## Crystals that contain lithium and their computed maximum atomic spin moment, formation energy and band gap on the k-point mesh

For 10 crystals that contain lithium, the following table gives the maximum atomic spin moment, formation energy and band gap on the k-point mesh. These values come from calculations with PBE+U, carried out in VASP. Zero stands for any gap under 0.1 eV.

\begin{tabular}{lrrrr}
\hline
crystal & structure & max. spin moment of an atom (μB) & formation energy (eV/atom) & gap on the k-point mesh (eV) \\
\hline
Li2FeSiO4 & Pmn2\_1 & 3.7 & -2.58 & 3.21 \\
Li2VF5 & C2/c & 1.9 & -3.23 & 2.46 \\
Li6V2MnF18 & P1 & 3.0 & -3.07 & 1.64 \\
Li3MnB2O6 & P2\_1/c & 3.9 & -2.54 & 1.46 \\
LiCoMo2O8 & C2/c & 3.1 & -1.92 & 1.38 \\
LiV8O13 & P1 & 1.9 & -2.46 & 1.14 \\
Li5MnAg3O6 & Cc & 3.1 & -1.52 & 0.46 \\
LiFe2AgO4 & Imma & 4.3 & -1.43 & 0.42 \\
LiMnAg2O3 & P4\_2/mnm & 3.8 & -1.19 & 0.29 \\
Li2GdCu9 & P4/mbm & 6.9 & -0.11 & 0.00 \\
\hline
\end{tabular}

The table suggests that the formation energy runs against the band gap on the k-point mesh, so that a larger band gap on the k-point mesh generally goes along with a lower formation energy. Li2FeSiO4 and Li2VF5 run against this tendency. Li2FeSiO4 has the larger band gap on the k-point mesh (3.21 eV against 2.46 eV), while its formation energy of −2.58 eV/atom is higher than the −3.23 eV/atom of Li2VF5.